## Results for crystals that contain magnesium: formation energy, density, mean nearest-neighbour distance and maximum zone-centre phonon frequency without LO shift

Calculations with revPBE in SIESTA 5.4.2 give the formation energy, density, mean nearest-neighbour distance and maximum zone-centre phonon frequency without LO shift of 9 crystals that contain magnesium, collected in the table.

```
crystal     structure  formation energy (eV/atom)  density (g/cm³)  mean nearest-neighbour distance (Å)  max. phonon at Γ, no LO shift (cm⁻¹)
MgZnF4           Cmmm                     -2.9415             3.69                                2.068                                 478.6
MgTiAl2O6         R-3                     -2.7748             3.55                                1.901                                 730.3
MgZnS2           P3m1                     -1.0529             2.80                                2.428                                 347.0
MgCdSeS          Pmm2                     -0.9857             3.75                                2.571                                 315.7
LaMgAlAu        F-43m                     -0.4709             6.79                                3.134                                 223.9
MgSnP2           P3m1                     -0.2432             3.19                                2.538                                 377.2
Mg4N            Pm-3m                     -0.2271             2.07                                2.420                                 406.1
MgSnN2           P3m1                     -0.2112             4.71                                2.094                                 626.7
LuMg3      Cu3Au type                     -0.0174             4.12                                3.282                                 217.3
```

The highest maximum zone-centre phonon frequency without LO shift belongs to MgTiAl2O6 (730.3 cm⁻¹), the lowest to LuMg3 (217.3 cm⁻¹). Crystals with a larger mean nearest-neighbour distance tend to have a lower maximum zone-centre phonon frequency without LO shift. The trend does not hold for MgSnP2 and MgZnS2. Although the mean nearest-neighbour distance of MgSnP2 is larger (2.538 Å versus 2.428 Å), its maximum zone-centre phonon frequency without LO shift, 377.2 cm⁻¹, is higher than that of MgZnS2, 347.0 cm⁻¹.